Computed mean nearest-neighbour distance and density across crystals of three elements

The following table gathers 9 crystals of three elements, together with their mean nearest-neighbour distance and density as calculated at the PET-OMat-S level in UPET. Only the mean atomic mass stands apart here, as it is obtained from the formula and not from the calculations.

| crystal | structure | mean atomic mass (u) | mean nearest-neighbour distance (Å) | density (g/cm³) |
|---|---|---|---|---|
| TiSiO4 | I-4 | 23.32 | 1.6627 | 1.8 |
| SrNi2O3 | Cmmm | 42.17 | 2.0256 | 5.2 |
| TaNbS5 | Amm2 | 62.02 | 2.3914 | 4.1 |
| Al4Ni2Rh | R-3m | 46.89 | 2.4573 | 5.7 |
| Ga8Sb3As5 | Cm | 81.10 | 2.5255 | 5.2 |
| Cu4AgPt | Cm | 92.86 | 2.5723 | 11.4 |
| La3InN | Pm-3m | 109.11 | 2.7837 | 6.7 |
| Li3SbTe4 | Pm-3m | 81.62 | 2.9898 | 5.1 |
| BaSr2Cl6 | P-6 | 58.36 | 3.0728 | 3.5 |

As for the mean nearest-neighbour distance, the two ends of the range are marked by BaSr2Cl6 with 3.0728 Å and by TiSiO4 with 1.6627 Å. There is a general tendency in the table for the mean nearest-neighbour distance to increase as the mean atomic mass increases. Not every pair follows the trend. Compare Cu4AgPt and BaSr2Cl6: the mean atomic mass is 92.86 u for Cu4AgPt and 58.36 u for BaSr2Cl6, while the mean nearest-neighbour distance is 2.5723 Å and 3.0728 Å, so here the mean nearest-neighbour distance is smaller for the crystal whose mean atomic mass is higher.